Density and volume per atom for crystals that contain iodine

The table lists density and volume per atom for 13 crystals that contain iodine, calculated with MACE-MPA-0+D3(BJ) in MACE. The column of mean atomic mass follows directly from each formula.

| crystal | density (g/cm³) | mean atomic mass (u) | volume per atom (Å³) |
|---|---|---|---|
| AuI (wurtzite) | 8.152 | 161.94 | 32.98 |
| BiIO (P4/nmm) | 8.119 | 117.29 | 23.99 |
| PtI2 (P2_1/c) | 8.056 | 149.63 | 30.84 |
| CuSbPI (P3m1) | 6.132 | 85.80 | 23.23 |
| CdPbI4 (P2/m) | 5.951 | 137.87 | 38.47 |
| NaAuICl (Pmm2) | 5.878 | 95.58 | 27.00 |
| ZrTiI2N2 (Pmm2) | 5.159 | 70.15 | 22.58 |
| Cs2InCuI6 (Fm-3m) | 5.128 | 120.56 | 39.04 |
| BaIBr (half-Heusler) | 4.503 | 114.71 | 42.30 |
| K2PtI4 (P4/mmm) | 4.462 | 111.55 | 41.51 |
| LiI (rock salt) | 4.351 | 66.92 | 25.54 |
| SbI3Cl8 (P-1) | 3.301 | 65.51 | 32.95 |
| RbK5I6 (C2/m) | 3.293 | 86.86 | 43.81 |

Density ranges from 3.293 g/cm³ for RbK5I6 to 8.152 g/cm³ for AuI. Crystals with a higher mean atomic mass mostly have a higher density as well. Cs2InCuI6 and CuSbPI break the pattern. The mean atomic mass of Cs2InCuI6 is higher (120.56 u against 85.80 u), but its density is lower (5.128 g/cm³ against 6.132 g/cm³). The volume per atom explains it. Each atom of Cs2InCuI6 occupies 39.04 Å³, against 23.23 Å³ in CuSbPI, enough to make Cs2InCuI6 the less dense of the two although its atoms are heavier. The mean atomic mass of CuSbPI (85.80 u) is close to that of RbK5I6 (86.86 u). Their densities, 6.132 g/cm³ and 3.293 g/cm³, are not.

Whether each of these crystals can be made is not shown by such calculations, and some are known only on paper.